## Table: mean nearest-neighbour distance, density and formation energy of crystals of space group I4/m

Using the unnamed code at the PBEsol level, we calculated the mean nearest-neighbour distance, density and formation energy of 14 crystals of space group I4/m. The values are listed below. The mean atomic mass is not a result of the calculations. It follows directly from the chemical formula.

```
crystal    mean atomic mass (u)  mean nearest-neighbour distance (Å)  density (g/cm³)  formation energy (eV/atom)
Ta5Sb4                    154.6                               2.7935           12.541                       −0.21
TiAu4                     167.1                               2.7896           16.798                       −0.33
Pt4W                      192.8                               2.7289           21.346                       −0.29
Ta8Ni3Pt                  151.6                               2.5314           15.978                       −0.29
Ni4Mo                      66.1                               2.5008            9.787                       −0.11
Cu4Mo                      70.0                               2.4884            9.505                        0.30
Sr4CaO5                    47.1                               2.4750            4.835                       −2.84
LuSc4N5                    42.5                               2.2210            6.126                       −2.03
K4IrO4                     45.8                               2.2069            4.214                       −1.25
Ta4NbC4                    96.1                               2.1310           13.340                       −0.70
TiMoPb2O6                  65.4                               2.1239            8.829                       −1.99
Sr2GaSbO6                  46.3                               2.0974            6.310                       −2.31
Sr2CoTeO6                  45.8                               2.0841            6.153                       −1.90
Ca2TiPtO6                  41.9                               2.0318            6.169                       −2.41
```

Crystals with a larger mean nearest-neighbour distance tend to have a higher mean atomic mass as well, although the trend is not perfect. Sr4CaO5 and Ta4NbC4 go against this tendency. The mean nearest-neighbour distance is larger for Sr4CaO5 (2.4750 Å) than for Ta4NbC4 (2.1310 Å), whereas the mean atomic mass of Sr4CaO5, 47.1 u, is lower than that of Ta4NbC4, 96.1 u. The mean nearest-neighbour distance ranges from 2.0318 Å for Ca2TiPtO6 to 2.7935 Å for Ta5Sb4. Whether all of these crystals can be made is not something this type of calculation can answer, and some exist only on paper.